Calculation of density, maximum atomic spin moment and mean nearest-neighbour distance for crystals that contain oxygen

Calculations were carried out with the unnamed code at the r2SCAN+D3(BJ)-ATM level for 12 crystals that contain oxygen. The density, maximum atomic spin moment and mean nearest-neighbour distance obtained are listed below.

| crystal | structure | density (g/cm³) | max. spin moment of an atom (μB) | mean nearest-neighbour distance (Å) |
|---|---|---|---|---|
| GaCuO2 | P3m1 | 5.8 | 0.13 | 1.888 |
| Ir3WO8 | Immm | 11.4 | 0.36 | 1.959 |
| Ti3WO8 | Immm | 5.9 | 0.58 | 1.958 |
| CdCu3SiSnO8 | R3m | 6.2 | 0.68 | 1.858 |
| In2CuSnO6 | P-6m2 | 6.8 | 0.74 | 2.005 |
| VO2 | P2_1/c | 5.1 | 0.86 | 1.905 |
| VO2 | rutile | 4.7 | 0.89 | 1.907 |
| VO2 | P4_2/mnm | 4.7 | 0.96 | 1.907 |
| HfTiV2O8 | Imm2 | 5.9 | 1.05 | 1.876 |
| MoO2 | fluorite | 7.2 | 1.45 | 2.128 |
| VPO4 | Cmcm | 3.8 | 1.52 | 1.600 |
| Ba2LaRuO6 | P-1 | 6.5 | 1.82 | 2.154 |

The largest maximum atomic spin moment in the table is found for Ba2LaRuO6 (1.82 μB), and the smallest for GaCuO2 (0.13 μB). From the values obtained, no clear connection between the maximum atomic spin moment and the density is found.